**Calculated formation energy and density of states near the Fermi level for crystals that contain iron**

This table gathers the formation energy and density of states near the Fermi level of 13 crystals that contain iron, all computed at the WC level with SIESTA.

| crystal | formation energy (eV/atom) | DOS within 0.2 eV of the Fermi level (states/eV per atom) |
|---|---|---|
| Fe2Ni (CdI2 type) | 0.055 | 0.9 |
| FeCo3 (P4/mmm) | 0.030 | 1.0 |
| FeCo3 (Cu3Au type) | 0.019 | 1.0 |
| Fe2Ni (I4/mmm) | -0.010 | 0.8 |
| Fe2Co2Ni3Pd (Pmm2) | -0.040 | 0.7 |
| FeNi3 (Pmmm) | -0.055 | 1.0 |
| FePd3 (Pmmm) | -0.089 | 0.7 |
| FeB4 (Pnnm) | -0.227 | 0.3 |
| Al3FeNi3Cu (P4mm) | -0.415 | 0.5 |
| FeHS2 (Pnnm) | -0.452 | 0.4 |
| FeS (Pnma) | -0.455 | 0.6 |
| FeHO2 (Pmn2_1) | -1.302 | 0.5 |
| Sc2FeRuO6 (R3) | -2.483 | 0.5 |

There is a general tendency for the density of states near the Fermi level to be higher where the formation energy is higher. The tendency does not hold everywhere. For FeB4, the formation energy is -0.227 eV/atom, above the -0.455 eV/atom of FeS, but the density of states near the Fermi level of FeB4, 0.3 states/eV per atom, is lower than that of FeS, 0.6 states/eV per atom. Those 3 crystals that contain cobalt average 0.9 states/eV per atom in density of states near the Fermi level, while the remaining ones average 0.6 states/eV per atom.

Not every crystal in this list is known to be obtainable, and calculations of this sort cannot decide the question. A few exist only on paper.